For 9 crystals of space group I-4m2 that contain sulfur, the elastic constant C44 and elastic constant C33 were calculated with PET-OMat-S using UPET and are given below. The mean atomic mass is not a result of the calculations but follows from the chemical formula.

| crystal | mean atomic mass (u) | C44 (GPa) | C33 (GPa) |
|---|---|---|---|
| Ti4CS | 39.26 | 31.62 | 151 |
| Al2CuAsS2 | 42.76 | 47.11 | 101 |
| Zn5TeSe2S2 | 67.66 | 36.80 | 78 |
| Zn2HgS3 | 71.25 | 36.68 | 85 |
| Zn2CdSe2S | 72.20 | 31.56 | 78 |
| Cd3SeS2 | 80.05 | 23.83 | 63 |
| Cd5TeSe2S2 | 91.17 | 21.95 | 56 |
| MgHg4S5 | 98.70 | 25.64 | 60 |
| Hg5Se3S2 | 130.40 | 22.55 | 54 |

A higher mean atomic mass is in general accompanied by a lower elastic constant C33. The tendency is not followed by Zn2HgS3 and Zn5TeSe2S2. Although the mean atomic mass of Zn2HgS3 is higher (71.25 u against 67.66 u), its elastic constant C33 is higher than that of Zn5TeSe2S2 (85 GPa against 78 GPa). For the 5 crystals that contain selenium, the mean elastic constant C33 amounts to 66 GPa. For all others it is 99 GPa.

Calculations of this kind do not show whether all of these crystals can be made, and some of them exist only on paper.